For 13 crystals of space group Amm2 that contain oxygen, this entry gives minimum direct gaps as obtained from PBE calculations in GPAW. The geometries used here come from an earlier relaxation with r2SCAN. The mean atomic mass is not a calculated result. It follows from the chemical formula. Such calculations leave open whether every crystal here can be made. Several are known only on paper.

```
crystal     minimum direct gap (eV)  mean atomic mass (u)
SrCa2Ti3O9                     2.32                  30.4
ZrSiGe2O6                      2.92                  36.1
KScSn2O6                       1.92                  41.7
Zr3HfO8                        4.24                  48.3
Ba3ZrTi2O9                     2.98                  49.5
ZrHfGe2O6                      3.02                  51.1
Ba3Ti2SnO9                     2.76                  51.4
SrTi3Pb2O9                     2.35                  52.6
Ba2TiSnO6                      2.43                  53.7
Ba3HfTi2O9                     2.91                  55.3
HfTiSn2O6                      1.96                  56.0
Ba3SrHf2O8                     3.70                  70.3
Hf2SnPbO6                      2.46                  77.9
```

Between KScSn2O6, at 1.92 eV, and Zr3HfO8, at 4.24 eV, lie all other minimum direct gaps of the table. In this set, the minimum direct gap does not follow the mean atomic mass in any recognizable way. Close in mean atomic mass at 55.3 u and 56.0 u, Ba3HfTi2O9 and HfTiSn2O6 stand well apart in minimum direct gap, at 2.91 eV and 1.96 eV.